Crystals of four elements: mean nearest-neighbour distance and minimum direct gap

For 14 crystals of four elements we compute the mean nearest-neighbour distance and minimum direct gap with r2SCAN+rVV10, using the unnamed code, and collect the results in the table below.

| crystal | structure | mean nearest-neighbour distance (Å) | minimum direct gap (eV) |
|---|---|---|---|
| PtSnSe2S2 | C2/m | 2.4773 | 1.19 |
| Li2NbBiO6 | R3 | 2.0056 | 2.15 |
| Ba2HfTiO6 | Pmm2 | 2.1364 | 3.07 |
| LiBiBr2Cl2 | Cmmm | 2.6887 | 3.29 |
| Bi4Te4SeS | P2/m | 3.0329 | 0.55 |
| HfGeSn2O8 | Pmm2 | 1.9716 | 1.52 |
| BiSb3Te2Se4 | Cm | 2.8888 | 0.49 |
| Ga3B5P2N6 | P3m1 | 1.7297 | 0.20 |
| RbVCrO6 | Imma | 1.9399 | 1.10 |
| AlInBN3 | P3m1 | 1.7533 | 1.41 |
| Mg2ZnCdO4 | P4/mmm | 2.1918 | 3.07 |
| Mg2ZrTiO6 | I4/m | 2.0079 | 3.26 |
| Cs2TiBr3Cl3 | R3m | 2.7011 | 1.97 |
| NbSn2BiO6 | Pmm2 | 2.0505 | 2.05 |

LiBiBr2Cl2 shows the largest minimum direct gap in the table (3.29 eV), while Ga3B5P2N6 shows the smallest (0.20 eV). The mean nearest-neighbour distance does not follow the minimum direct gap in any evident way here. The 3 crystals that contain selenium have a mean minimum direct gap of 0.74 eV, the others one of 2.10 eV. LiBiBr2Cl2 and Mg2ZrTiO6 have nearly the same minimum direct gap, 3.29 eV and 3.26 eV, yet their mean nearest-neighbour distance differs clearly: 2.6887 Å against 2.0079 Å.

Not every crystal in this set is known to be makeable, since calculations of this kind do not decide the question. Some exist only on paper.